The table below holds formation energy and minimum direct gap for 15 crystals of four elements. All values were calculated with r2SCAN using the unnamed code.

```
crystal,formation energy (eV/atom),minimum direct gap (eV)
Cu2GeSe2S (Cmc2_1),-0.317,0.3
Al2GaSb2As (P3m1),-0.341,0.6
Al3In2As3P2 (R3m),-0.525,1.4
Al2InB2N5 (R3m),-0.684,1.4
Sn2Pb2N3F3 (Pmmm),-0.694,0.4
ScAl2GaN4 (Pm),-1.383,3.9
YSc4BN6 (P3m1),-1.466,1.9
Y2ScGaN4 (Cm),-1.467,1.7
NaInSnO4 (Pmc2_1),-1.864,2.4
ZrSiN2O (P2_1),-1.952,3.7
Li2LuInO4 (I-4m2),-2.550,3.2
Li2Ta2PbO7 (I4/mmm),-2.651,3.4
Ba3HfSn2O9 (P-3m1),-2.875,3.6
BaTi2PbO6 (Amm2),-2.974,3.0
KScTi2O6 (Amm2),-3.168,3.5
```

Range of formation energy: from -3.168 eV/atom for KScTi2O6 to -0.317 eV/atom for Cu2GeSe2S. Where the formation energy is higher, the minimum direct gap is mostly smaller. Exception: ScAl2GaN4 has the higher formation energy (-1.383 eV/atom vs -2.974 eV/atom for BaTi2PbO6), but its minimum direct gap is larger (3.9 eV vs 3.0 eV). The 7 crystals that contain oxygen average -2.576 eV/atom in formation energy. The others average -0.860 eV/atom.